For 13 crystals of four elements, the densities were computed at the PBE level with VASP 6.6.1. The values are given in the table. The column for mean atomic mass followed from the composition alone and did not depend on the calculations.

```
crystal              mean atomic mass (u)  density (g/cm³)
ZrTiSi2O8 (Pmm2)                       27            2.810
VAlSi2S2 (P4mm)                        33            3.682
YSc3AlN5 (Imm2)                        32            4.575
Ca2VInO6 (P2_1/c)                      34            4.593
Al3In2BN6 (P3m1)                       34            4.843
Al4CdSnO8 (F-43m)                      33            4.897
Cs2Au2IBr5 (Fmm2)                     119            5.110
Ba5CaSb2N2 (I4/mmm)                   100            5.186
CdHgPCl (P3m1)                         95            5.324
Y2MgAg2Sn (P3m1)                       89            6.141
LaYNi2Se6 (P4/mmm)                     82            6.304
ZrTaNbN3 (Imm2)                        68           10.037
Ta6AsCN4 (Pm)                         102           13.095
```

Across the table, the density and the mean atomic mass mostly increased together. Against this tendency, the density of ZrTaNbN3 (10.037 g/cm³) exceeded that of Cs2Au2IBr5 (5.110 g/cm³), while the mean atomic mass of ZrTaNbN3, at 68 u, was lower than that of Cs2Au2IBr5, at 119 u.

Cs2Au2IBr5 had heavier atoms than ZrTaNbN3 but was nevertheless less dense. The reason was the volume per atom, which was 38.543 Å³ for Cs2Au2IBr5 and 11.226 Å³ for ZrTaNbN3. Density being mean atomic mass over volume per atom, the larger volume outweighed the heavier atoms. The calculations placed Ta6AsCN4 at the top of the range in density, with 13.095 g/cm³, and ZrTiSi2O8 at the bottom, with 2.810 g/cm³. The mean density was 7.547 g/cm³ among the 5 crystals that contain nitrogen and 4.858 g/cm³ among the others.

The calculations did not show that all of the crystals can be prepared. Some of them exist only on paper.